What you see in the table are the band gaps of 7 crystals of four elements, calculated with HSE06 using the unnamed plane-wave code. One thing to keep in mind is that the structures were relaxed with rVV10 before these calculations were done. Unlike the other columns, the mean atomic mass is fixed by the formula alone.

```json
[
  {"crystal": "SnPbTeSe (R3m)", "band gap (eV)": 0.6, "mean atomic mass (u)": 133.12},
  {"crystal": "YPbAsI2 (P-6m2)", "band gap (eV)": 1.2, "mean atomic mass (u)": 124.97},
  {"crystal": "Zr2TiWTe8 (C2/m)", "band gap (eV)": 0.0, "mean atomic mass (u)": 119.58},
  {"crystal": "WMo3Te6Se2 (Imm2)", "band gap (eV)": 1.1, "mean atomic mass (u)": 116.27},
  {"crystal": "InGe2SbTe5 (P3m1)", "band gap (eV)": 0.4, "mean atomic mass (u)": 113.32},
  {"crystal": "TiMo3Te4S4 (P3m1)", "band gap (eV)": 0.0, "mean atomic mass (u)": 81.20},
  {"crystal": "PdPtTe4O10 (P-1)", "band gap (eV)": 2.0, "mean atomic mass (u)": 60.74}
]
```

The band gap and the mean atomic mass seem unrelated for these crystals, at least in any way the table makes clear.